## Results for crystals that contain lead: density of states near the Fermi level and Fermi velocity

Using FLEUR MaX-R8.1, LDA calculations were carried out for 7 crystals that contain lead. The table holds their calculated density of states near the Fermi level and Fermi velocity. All structures were taken from prior relaxations with PBEsol. No calculation was needed for the mean atomic mass, which followed from the formula.

| crystal | structure | DOS within 0.2 eV of the Fermi level (states/eV per atom) | mean atomic mass (u) | mean Fermi velocity (×10⁵ m/s) |
|---|---|---|---|---|
| Pb2PH | P3m1 | 0.3 | 111.6 | 6.2 |
| PbTe | WC type | 0.3 | 167.4 | 5.1 |
| LiPb | CsCl type | 0.3 | 107.1 | 14.1 |
| SiPbBi2 | R3m | 0.4 | 163.3 | 5.7 |
| YGaPb | half-Heusler | 0.7 | 121.9 | 5.3 |
| HfPb | CsCl type | 1.2 | 192.8 | 3.4 |
| Fe2RuPb | Heusler | 1.3 | 105.0 | 2.4 |

In general, the Fermi velocity was lower where the density of states near the Fermi level was higher. SiPbBi2 (density of states near the Fermi level 0.4 states/eV per atom, Fermi velocity 5.7 ×10⁵ m/s) and PbTe (density of states near the Fermi level 0.3 states/eV per atom, Fermi velocity 5.1 ×10⁵ m/s) did not fit: the crystal with the higher density of states near the Fermi level had the higher Fermi velocity.